Below you'll find distance to the site's neighbours and maximum gap near the Fermi level of 12 point defects in crystals that contain silicon, as calculated with PBE in CP2K 2026.2.

| crystal | crystal structure | defect | mean distance to neighbours (Å) | max. gap near the Fermi level (eV) |
|---|---|---|---|---|
| SiGe2Sn | P3m1 | 5.56% P | 2.5477 | 0.241 |
| Si3Ge | Pmm2 | In-doped, +1% biaxial strain in the (100) plane, cell of 32 atoms | 2.5523 | 0.269 |
| SiGe | zinc blende | In-doped, cell of 54 atoms | 2.5804 | 0.443 |
| Si | diamond | 1.85% P | 2.3685 | 0.568 |
| Cd4SiSnO8 | F-43m | 25% Al | 2.0611 | 0.728 |
| ZrSiC2 | P6_3mc | Ga-doped, cell of 32 atoms | 2.1125 | 0.897 |
| Ti2Si3C5 | R3m | 16.7% In | 2.2247 | 1.066 |
| TiSiC2 | P3m1 | Al-doped, cell of 36 atoms | 2.0055 | 1.141 |
| Si4SnC5 | Cm | B-doped, cell of 30 atoms | 1.9499 | 1.180 |
| Si3Ge3N8 | Pm | Ga-doped, cell of 28 atoms | 1.8964 | 2.964 |
| Si3N4 | I-43d | 12.5% O | 1.8337 | 3.211 |
| HfSiO4 | F-43m | Al-doped, cell of 24 atoms | 1.7549 | 5.513 |

There is a tendency for distance to the site's neighbours and maximum gap near the Fermi level to move in opposite directions: where the distance to the site's neighbours is larger, the maximum gap near the Fermi level is usually smaller. Against the tendency, In-doped SiGe and SiGe2Sn with 5.56% P stand the other way round in maximum gap near the Fermi level: In-doped SiGe has the larger distance to the site's neighbours (2.5804 Å vs. 2.5477 Å), but a maximum gap near the Fermi level of 0.443 eV, which is larger than 0.241 eV.